Bulk modulus, elastic constant C11 and volume per atom in a set of crystals that contain lithium

For 8 crystals that contain lithium, the table gives the bulk modulus, elastic constant C11 and volume per atom. These values come from calculations with PBEsol, carried out in the unnamed code.

```
crystal	structure	bulk modulus (GPa)	C11 (GPa)	volume per atom (Å³)
LiTiO2	R-3m	141.6	331	8.8
Ca2LiReO6	Fm-3m	111.4	181	11.1
Sr2LiReO6	Fm-3m	103.5	164	11.9
LiBS2	I-42d	72.8	137	14.5
Li2InBS4	I-4	51.5	76	18.5
LiLaIn6	P4/mmm	49.8	73	24.2
LiGaAu	half-Heusler	64.3	71	18.1
KLiO	I4/mmm	29.7	44	19.4
```

- There is an inverse tendency here: a higher bulk modulus usually comes with a smaller volume per atom.
- The tendency does not always hold. For LiLaIn6 the bulk modulus is 49.8 GPa, for KLiO it is 29.7 GPa. The volume per atom of LiLaIn6 is 24.2 Å³, which is larger than the 19.4 Å³ of KLiO.
- The mean volume per atom is 12.8 Å³ for the 4 crystals that contain oxygen and 18.8 Å³ for all the others.